Computed minimum direct gap, density and volume per atom of crystals of space group C2/m

Below are the minimum direct gap, density and volume per atom of 14 crystals of space group C2/m. None of these numbers are measured. They come from PBEsol calculations done in VASP 6.6.1.

| crystal | minimum direct gap (eV) | density (g/cm³) | volume per atom (Å³) |
|---|---|---|---|
| Ba5SeS4 | 2.072 | 4.584 | 32.4 |
| HfSn3O8 | 1.892 | 7.474 | 12.3 |
| Ge2OF5 | 3.696 | 4.634 | 11.5 |
| Y5ScTa2O14 | 3.449 | 6.416 | 12.7 |
| ZnAl4SnO8 | 1.391 | 4.705 | 10.6 |
| LaLuS3 | 1.968 | 5.750 | 23.7 |
| GeSn3O8 | 0.877 | 6.714 | 11.5 |
| Pb7TeSe6 | 0.244 | 8.368 | 29.1 |
| KHgO | 1.002 | 5.711 | 24.8 |
| Cs2CuAuO2 | 1.227 | 5.633 | 27.4 |
| Pb5Te3Se2 | 0.377 | 8.329 | 31.4 |
| Na3GaO3 | 2.514 | 3.266 | 13.6 |
| SrTaNO2 | 1.098 | 7.973 | 13.1 |
| Sr2CdTeO6 | 1.809 | 6.166 | 13.8 |

In most cases, a crystal whose minimum direct gap is larger has a density that is lower. The trend does not hold everywhere. HfSn3O8 has a larger minimum direct gap than KHgO (1.892 eV vs. 1.002 eV), and still its density (7.474 g/cm³) is higher than that of KHgO (5.711 g/cm³).

The largest minimum direct gap in the table belongs to Ge2OF5 (3.696 eV), and the smallest to Pb7TeSe6 (0.244 eV). Splitting the table helps here: the 3 crystals that contain tellurium average 0.810 eV in minimum direct gap, the others 1.926 eV.